# Table of bulk modulus and volume per atom for crystals of space group Pnma

For 13 crystals of space group Pnma we give the bulk modulus and volume per atom. All values were computed with MACE-MPA-0+D3(BJ) using MACE.

```
crystal	bulk modulus (GPa)	volume per atom (Å³)
MgGeO3	197.5	9.32
AlHO2	153.6	7.42
Al2GeO5	148.5	11.16
Y3NbO7	133.1	13.42
Al2SnO5	123.1	11.84
ScTa3O9	91.8	11.25
Y2Se2O	67.3	21.44
Li3NO4	65.9	9.18
LaLuSe3	61.3	26.43
Zn2BrN	55.5	18.07
Sb2SeS2	29.7	25.13
Sb2Se2S	25.7	26.48
Sb2Te3	24.2	32.44
```

The extremes of volume per atom are Sb2Te3 with 32.44 Å³ and AlHO2 with 7.42 Å³. On the whole, the volume per atom is smaller where the bulk modulus is higher.

Y3NbO7 and Li3NO4 go against this: Y3NbO7 has the higher bulk modulus (133.1 GPa against 65.9 GPa), yet its volume per atom is larger (13.42 Å³ against 9.18 Å³). Splitting the table, the 3 crystals that contain antimony average 28.02 Å³ in volume per atom, while the others average 13.95 Å³.